For 9 crystals that contain cadmium I computed the effective electron mass, effective hole mass and Debye temperature using r2SCAN as implemented in the unnamed plane-wave code. The values are collected below. I cannot tell from these calculations whether every one of these crystals can be made. Some are known only on paper.

```
crystal            electron mass (mₑ)  hole mass (mₑ)  elastic Debye temperature (K)
Cd5PbS6 (C2/m)                   0.27             0.6                         279.77
MgCd5SeS5 (P31m)                 0.18             0.5                         222.44
BeCd2Se2S (I-4m2)                0.17             0.3                         251.51
Zn3CdSeS3 (Amm2)                 0.17             0.4                         290.61
ZnCd5Se3S3 (P3m1)                0.13             0.4                         209.63
ZnCd3Se4 (P-43m)                 0.10             0.3                         201.30
CsCd4P3 (R-3m)                   0.08             0.1                         237.11
MgCdHgSe3 (P3m1)                 0.08             0.2                         181.47
Cd3HgTe3S (R3m)                  0.08             0.2                         160.73
```

- Where the effective electron mass is larger, the Debye temperature tends to be higher too, with some exceptions.
- Compare ZnCd5Se3S3 with CsCd4P3: the first has the larger effective electron mass (0.13 mₑ against 0.08 mₑ) and still the lower Debye temperature (209.63 K against 237.11 K).
- The Debye temperature ranges from 160.73 K for Cd3HgTe3S to 290.61 K for Zn3CdSeS3.